Data set of crystals that contain barium: formation energy, volume per atom and band gap

The table below gives formation energy, volume per atom and band gap for 19 crystals that contain barium, calculated with PBEsol using VASP.

| crystal | structure | formation energy (eV/atom) | volume per atom (Å³) | band gap (eV) |
|---|---|---|---|---|
| Ba3ZrPb2O9 | P4/mmm | −2.3368 | 15.3 | 0.000 |
| Ba5Bi3 | P6_3/mcm | −0.9132 | 43.6 | 0.000 |
| BaSrHgBi2 | Ima2 | −0.7279 | 36.7 | 0.000 |
| BaCaTa2O6 | Fm-3m | −2.9243 | 13.2 | 0.000 |
| BaMnAu2 | P4/mmm | −0.1396 | 22.0 | 0.000 |
| Ba2HfTiS6 | Fm-3m | −1.7728 | 22.9 | 0.000 |
| BaCo2P2 | I4/mmm | −0.8929 | 17.3 | 0.000 |
| Ba2BiSb2 | Immm | −0.8607 | 35.8 | 0.000 |
| Ba2Fe2Se2Cl2O | I4/mmm | −1.4180 | 21.2 | 0.000 |
| Ba2Si3Ge | Imm2 | −0.4206 | 25.4 | 0.000 |
| Ba2HfNbO6 | P4/mmm | −3.2056 | 14.0 | 0.000 |
| BaLiBi | P6_3/mmc | −0.8776 | 32.1 | 0.430 |
| BaCa2As2 | Cmc2_1 | −1.1396 | 30.3 | 0.600 |
| Ba3MgS4 | Pm-3m | −1.7741 | 29.1 | 0.758 |
| Ba3SrSn4O12 | Pmm2 | −2.3123 | 14.0 | 1.181 |
| Ba2VGaO6 | Fm-3m | −2.5770 | 12.2 | 1.490 |
| BaLi2Ta2O7 | I4/mmm | −2.8813 | 12.0 | 2.150 |
| Ba2SrHf3O9 | P4/mmm | −3.4848 | 14.1 | 3.547 |
| BaZnF4 | R-3m | −2.8899 | 14.9 | 3.667 |

BaMnAu2 has the highest formation energy in the table, at −0.1396 eV/atom. The lowest formation energy belongs to Ba2SrHf3O9, at −3.4848 eV/atom. As a rule, the volume per atom is larger where the formation energy is higher. This is a tendency, not a strict law. BaMnAu2 and Ba5Bi3 are an example where the tendency fails: the formation energy of BaMnAu2 is higher (−0.1396 eV/atom against −0.9132 eV/atom), and still its volume per atom, 22.0 Å³, is smaller than the 43.6 Å³ found for Ba5Bi3. Averaging the formation energy over the 8 crystals that contain oxygen gives −2.6425 eV/atom. The same average over the other crystals gives −1.1281 eV/atom. Keep in mind that PBEsol usually gives band gaps below the measured ones.